Each of the 9 films that contain tin in the table was calculated with HSE06@PBE in GPAW, and the columns give the band gap, electron affinity and ionisation energy that came out. We did not relax the structures with the same method. They had been relaxed with PBE before these calculations.

```
crystal               crystal structure    film  band gap (eV)  electron affinity (eV)  ionisation energy (eV)
Mg2Zn3SnSe3S3(10-10)               P31m   6.0 Å            1.9                   3.409                   5.333
SnPbTe2(110)                     P4/mmm   9.7 Å            0.7                   3.670                   4.367
BaAg2SnSe4(001)                    I222  12.9 Å            1.4                   4.045                   5.456
Ge4SnTe4S(010)                       Cm   6.3 Å            1.0                   4.104                   5.130
SnS2(001)                         Fd-3m   5.3 Å            2.1                   4.572                   6.655
Cs2SnI4Br2(110)                    Imm2  20.6 Å            1.4                   5.024                   6.424
HfSnO4(100)                     P-42_1m   9.7 Å            4.0                   5.123                   9.123
SnO2(001)                        rutile   9.7 Å            2.0                   5.863                   7.880
SnCO4(100)                          I-4   9.7 Å            3.7                   5.959                   9.695
```

The largest electron affinity belongs to SnCO4(100) (5.959 eV), the smallest electron affinity to Mg2Zn3SnSe3S3(10-10) (3.409 eV). Most crystals with a larger electron affinity also show a higher ionisation energy, but this holds as a tendency rather than a rule.

The tendency does not hold for SnPbTe2(110) and Mg2Zn3SnSe3S3(10-10). The electron affinity of SnPbTe2(110) is larger, 3.670 eV compared with 3.409 eV, but its ionisation energy, 4.367 eV, is lower than that of Mg2Zn3SnSe3S3(10-10), 5.333 eV. The mean electron affinity is 5.648 eV among the 3 crystals that contain oxygen and 4.137 eV among the rest. With nearly equal electron affinity (5.024 eV and 5.123 eV), Cs2SnI4Br2(110) and HfSnO4(100) still end up with quite different values of the ionisation energy, 6.424 eV and 9.123 eV.